I ran LAK calculations in VASP for 17 crystals that contain oxygen. The table gives their density, band gap and mean nearest-neighbour distance.

| crystal | structure | density (g/cm³) | band gap (eV) | mean nearest-neighbour distance (Å) |
|---|---|---|---|---|
| Ca3InO | Pm-3m | 3.52 | 0.000 | 2.6585 |
| Ti2GePbO6 | P4mm | 5.66 | 1.772 | 1.9579 |
| CaTi2PbO6 | Cmcm | 6.07 | 1.779 | 2.0920 |
| ZrHfSi2O8 | Immm | 6.09 | 2.327 | 1.8500 |
| SrPbO3 | Imma | 7.42 | 0.707 | 2.2568 |
| HfSnO4 | I4_1/amd | 7.63 | 3.266 | 1.9630 |
| ReO3 | ReO3 type | 7.18 | 0.000 | 1.8921 |
| Ba3SnO | Pm-3m | 5.33 | 0.000 | 3.0002 |
| BaSn2PbO6 | Fm-3m | 7.97 | 1.974 | 2.2375 |
| LaLuAl2O6 | R32 | 7.23 | 5.562 | 1.9934 |
| CrSO6 | P4/mmm | 3.42 | 0.000 | 1.6679 |
| BaTiO3 | P3m1 | 5.45 | 2.361 | 2.1430 |
| LaClO | P4/nmm | 5.22 | 4.721 | 2.6694 |
| AlWCO | P3m1 | 8.35 | 0.000 | 1.9144 |
| Pb2SO5 | C2/m | 6.87 | 3.563 | 1.7948 |
| Li2TaNbO6 | Fm-3m | 5.15 | 2.554 | 2.1412 |
| CaZnO2 | P3m1 | 3.77 | 2.068 | 2.0537 |

The largest mean nearest-neighbour distance belongs to Ba3SnO, with 3.0002 Å. The smallest belongs to CrSO6, with 1.6679 Å. There is no clear link between mean nearest-neighbour distance and density among these crystals. With 2.0920 Å and 2.0537 Å, CaTi2PbO6 and CaZnO2 are close in mean nearest-neighbour distance. In density they are not, at 6.07 g/cm³ against 3.77 g/cm³.